Values for minimum direct gap, electron affinity and ionisation energy of 13 films that contain silicon come from PBE calculations run in CP2K. Relaxation was done separately, with PBEsol.

```json
[
  {"crystal": "CaMgSi(001)", "crystal structure": "Pnma", "film": "8.2 Å", "minimum direct gap (eV)": 0.2, "electron affinity (eV)": 2.5, "ionisation energy (eV)": 2.70},
  {"crystal": "HfSiC2(11-20)", "crystal structure": "P3m1", "film": "6.6 Å", "minimum direct gap (eV)": 1.3, "electron affinity (eV)": 2.8, "ionisation energy (eV)": 4.00},
  {"crystal": "Si2PbC3(11-20)", "crystal structure": "P3m1", "film": "9.9 Å", "minimum direct gap (eV)": 0.6, "electron affinity (eV)": 3.8, "ionisation energy (eV)": 4.24},
  {"crystal": "SiGe3Sn2(010)", "crystal structure": "Cm", "film": "8.4 Å, H-capped", "minimum direct gap (eV)": 1.2, "electron affinity (eV)": 3.2, "ionisation energy (eV)": 4.25},
  {"crystal": "SiGe5C2(11-20)", "crystal structure": "P3m1", "film": "7.2 Å", "minimum direct gap (eV)": 0.4, "electron affinity (eV)": 4.3, "ionisation energy (eV)": 4.59},
  {"crystal": "Si2Ge3C(010)", "crystal structure": "Cm", "film": "7.2 Å", "minimum direct gap (eV)": 0.4, "electron affinity (eV)": 4.7, "ionisation energy (eV)": 4.89},
  {"crystal": "TiSiC2(10-10)", "crystal structure": "P6_3mc", "film": "8.4 Å", "minimum direct gap (eV)": 0.7, "electron affinity (eV)": 4.4, "ionisation energy (eV)": 5.02},
  {"crystal": "Si15Sb2N18(0001)", "crystal structure": "–", "film": "7 Å, Sb at the surface", "minimum direct gap (eV)": 1.6, "electron affinity (eV)": 3.8, "ionisation energy (eV)": 5.30},
  {"crystal": "ZnSiN2(11-20)", "crystal structure": "R3m", "film": "7.6 Å", "minimum direct gap (eV)": 1.3, "electron affinity (eV)": 4.3, "ionisation energy (eV)": 5.57},
  {"crystal": "Si2Ge2Cl(010)", "crystal structure": "–", "film": "13 Å, H-capped, Cl at the surface", "minimum direct gap (eV)": 0.6, "electron affinity (eV)": 5.3, "ionisation energy (eV)": 5.66},
  {"crystal": "Si4Cl(111)", "crystal structure": "–", "film": "13 Å, H-capped, Cl at the surface", "minimum direct gap (eV)": 1.6, "electron affinity (eV)": 4.8, "ionisation energy (eV)": 5.72},
  {"crystal": "TiSiO4(100)", "crystal structure": "Pmn2_1", "film": "8.4 Å", "minimum direct gap (eV)": 2.2, "electron affinity (eV)": 4.1, "ionisation energy (eV)": 6.31},
  {"crystal": "SiGeN2O(100)", "crystal structure": "P2_1", "film": "14.4 Å", "minimum direct gap (eV)": 3.2, "electron affinity (eV)": 3.9, "ionisation energy (eV)": 6.95}
]
```

The minimum direct gap and the ionisation energy tend to move together: larger minimum direct gap, higher ionisation energy. Compare HfSiC2(11-20) and Si2Ge3C(010): the minimum direct gap of HfSiC2(11-20) is larger (1.3 eV against 0.4 eV), while its ionisation energy is lower (4.00 eV against 4.89 eV).